Below you'll find elastic constant C44, maximum zone-centre phonon frequency without LO shift, elastic constant C13 and Young's modulus of 17 crystals that contain lithium, as calculated with PET-OMat-S in UPET.

| crystal | C44 (GPa) | max. phonon at Γ, no LO shift (cm⁻¹) | C13 (GPa) | Young's modulus (GPa) |
|---|---|---|---|---|
| LiCrSeS (R3m) | 19.88 | 304.3 | 25.37 | 79.92 |
| Ba2NaLiP2 (P-62m) | 25.60 | 316.4 | 21.89 | 32.62 |
| Li4InAgSn2 (R-3m) | 12.19 | 329.2 | 14.16 | 35.77 |
| Li2VSe2 (P-4m2) | 10.26 | 365.8 | 19.61 | 29.53 |
| SrLi4 (P6_3/mmc) | 5.13 | 370.2 | 7.79 | 16.27 |
| Li2Zn4NiPt (R-3m) | 28.73 | 386.1 | 49.74 | 86.98 |
| Li3Au5 (P3m1) | 12.66 | 393.8 | 46.63 | 31.50 |
| LiYTa (P6_3/mmc) | 15.75 | 395.0 | 45.67 | 53.70 |
| Li2MnCoP2 (P-4m2) | 35.69 | 400.9 | 48.08 | 113.77 |
| Li5MgP (P4/mmm) | 8.44 | 427.3 | 15.38 | 30.46 |
| Li4NiRu3O8 (R-3m) | 38.47 | 545.8 | 69.88 | 118.34 |
| Li2V3MnO8 (R3m) | 29.25 | 628.5 | 62.25 | 91.56 |
| Li8TaO6 (R-3) | 68.48 | 676.5 | 62.19 | 135.33 |
| Li2TiZnO4 (P-6m2) | 66.20 | 707.4 | 60.01 | 109.11 |
| Li2VZnO4 (P-6m2) | 66.96 | 725.7 | 61.86 | 95.75 |
| Li2HfWO6 (R3) | 110.24 | 864.4 | 89.59 | 223.49 |
| Li2TaPO6 (R3) | 160.12 | 904.1 | 118.55 | 317.85 |

There is a tendency for elastic constant C13 and maximum zone-centre phonon frequency without LO shift to rise together: where the elastic constant C13 is higher, the maximum zone-centre phonon frequency without LO shift is usually higher too. LiCrSeS goes against this: its elastic constant C13 is higher than that of SrLi4 (25.37 GPa against 7.79 GPa), yet its maximum zone-centre phonon frequency without LO shift is lower, 304.3 cm⁻¹ against 370.2 cm⁻¹.

Li2Zn4NiPt and Li5MgP break the pattern as well. The elastic constant C13 of Li2Zn4NiPt is higher, at 49.74 GPa compared with 15.38 GPa, but its maximum zone-centre phonon frequency without LO shift (386.1 cm⁻¹) is lower than that of Li5MgP (427.3 cm⁻¹). For the 7 entries that contain oxygen, the mean maximum zone-centre phonon frequency without LO shift comes to 721.8 cm⁻¹. The remaining crystals average 368.9 cm⁻¹. Of all entries, Li2TaPO6 shows the highest maximum zone-centre phonon frequency without LO shift, 904.1 cm⁻¹, and LiCrSeS the lowest, 304.3 cm⁻¹.